In this exercise we look at 13 crystals of two elements. Their transverse speed of sound and elastic constant C11 were calculated with PET-OMAD-S, using UPET, and are listed in the table.

```
crystal              transverse speed of sound (km/s)  C11 (GPa)
CdTe (rock salt)                                  1.7        104
TiGa3 (I4/mmm)                                    3.1        187
Mg3Sb (Cu3Au type)                                1.7         56
ZrH2 (I4/mmm)                                     2.0        184
AgSe3 (Im-3m)                                     1.7        133
BeTe (wurtzite)                                   2.8        117
NaZn2 (cubic Laves)                               2.2         66
LiIn3 (Cu3Au type)                                1.5         59
SrGa4 (Fmmm)                                      1.6         64
Ag2O (CdI2 type)                                  1.8        148
CdO (rock salt)                                   2.4        205
SiC (P-6m2)                                       6.7        435
VN (NiAs type)                                    6.0        548
```

The elastic constant C11 ranges from 56 GPa for Mg3Sb to 548 GPa for VN. A higher transverse speed of sound mostly goes with a higher elastic constant C11 in this table.

Against this tendency, BeTe has a higher transverse speed of sound than ZrH2 (2.8 km/s against 2.0 km/s) and still a lower elastic constant C11 (117 GPa against 184 GPa). Compare NaZn2 and AgSe3 as well. The transverse speed of sound of NaZn2 (2.2 km/s) is higher than that of AgSe3 (1.7 km/s), while the elastic constant C11 of NaZn2 is lower, with 66 GPa against 133 GPa.